## Computed band gap, elastic constant C13 and transverse speed of sound of selected crystals of four elements

Listed below are the band gap, elastic constant C13 and transverse speed of sound of 7 crystals of four elements. All values were calculated at the PBEsol level, with VASP 6.6.1 used throughout.

```
crystal     structure  band gap (eV)  C13 (GPa)  transverse speed of sound (km/s)
MnFeNiPt         P4mm          0.000      164.3                             2.758
TiNiRuSi2       I-4m2          0.000      138.0                             3.433
CsKNb2O6       P4/mmm          1.375       85.9                             4.543
GaTlCu2S4       I-42m          0.000       64.7                             2.264
GaInBP3          P3m1          0.212       48.7                             3.325
ZnCd2Te2S       I-4m2          0.585       42.7                             1.797
GaAgHg2Te4        I-4          0.000       39.3                             1.492
```

Where the transverse speed of sound is higher, the elastic constant C13 is mostly higher too. Not every pair fits. For CsKNb2O6 the transverse speed of sound is 4.543 km/s and the elastic constant C13 is 85.9 GPa. For MnFeNiPt they are 2.758 km/s and 164.3 GPa. The elastic constant C13 of CsKNb2O6 is lower, although its transverse speed of sound is higher.

Of all entries, MnFeNiPt has the highest elastic constant C13 and GaAgHg2Te4 the lowest, with 164.3 GPa and 39.3 GPa respectively. The 3 crystals that contain gallium have a mean elastic constant C13 of 50.9 GPa, while the mean for the others is 107.7 GPa.

The band gaps from PBEsol are in most cases smaller than those found by measurement.